The table below lists the effective hole mass and effective electron mass of 8 crystals of four elements, which I calculated with mTASK in VASP. The crystal structures had been relaxed with HSE06 before these calculations. Note on the mean atomic mass: it follows from the formula and does not depend on the calculations.

```
crystal        structure  mean atomic mass (u)  hole mass (mₑ)  electron mass (mₑ)
Al2GaBiO6             R3                  42.9           1.738               0.592
MgGeAsP       I2_12_12_1                  50.7           0.322               0.459
ZnCdSn2O6             R3                  51.1           2.030               0.226
Cd2Sn2AsP3            C2                  78.8           0.193               0.093
CsRb3Pb4Br12       Im-3m                 108.8           0.208               0.250
Cs3RbPb4Br12       Im-3m                 113.6           0.211               0.252
Mg2CdHg2Te5         C222                 120.0           0.307               0.155
AlAgHg2Te4         I-42m                 130.8           0.263               0.088
```

The smallest effective electron mass in this set is that of AlAgHg2Te4 (0.088 mₑ), and the largest is that of Al2GaBiO6 (0.592 mₑ). As a rule, though with some exceptions, I find a lower mean atomic mass for crystals whose effective electron mass is larger. For Cs3RbPb4Br12 and ZnCdSn2O6, the trend is reversed: Cs3RbPb4Br12 has the larger effective electron mass of the two (0.252 mₑ and 0.226 mₑ), but the mean atomic mass of Cs3RbPb4Br12 (113.6 u) is higher than that of ZnCdSn2O6 (51.1 u). The mean effective electron mass is 0.158 mₑ among the 3 crystals that contain cadmium and 0.328 mₑ among the others.